## Results for crystals of space group R3m that contain selenium: band gap and maximum zone-centre phonon frequency without LO shift

The band gap and maximum zone-centre phonon frequency without LO shift given here for 11 crystals of space group R3m that contain selenium were obtained by calculation, with rev-vdW-DF2 as the method and VASP as the code.

```
crystal	band gap (eV)	max. phonon at Γ, no LO shift (cm⁻¹)
Ga2TeSe	0.270	280.8
GaSe	0.647	296.7
In2TeSe	0.000	202.4
Bi2Te2Se	0.374	148.0
CdSnTeSe	0.000	169.3
InSe	0.157	217.5
GaInSe2	0.202	257.6
Ga2SeS	1.042	326.8
ScSbSe3	0.832	262.8
BiSbSe3	0.000	189.3
Al2TeSe	1.032	434.4
```

In general, a higher maximum zone-centre phonon frequency without LO shift goes along with a larger band gap in these crystals, with some exceptions. A counterexample appears with In2TeSe and Bi2Te2Se: with 202.4 cm⁻¹ against 148.0 cm⁻¹, In2TeSe has the higher maximum zone-centre phonon frequency without LO shift, and still its band gap is smaller, at 0.000 eV compared with 0.374 eV. With one element stepping down its group through Al2TeSe 1.032 eV, Ga2TeSe 0.270 eV, In2TeSe 0.000 eV, the band gap falls from each member to the next.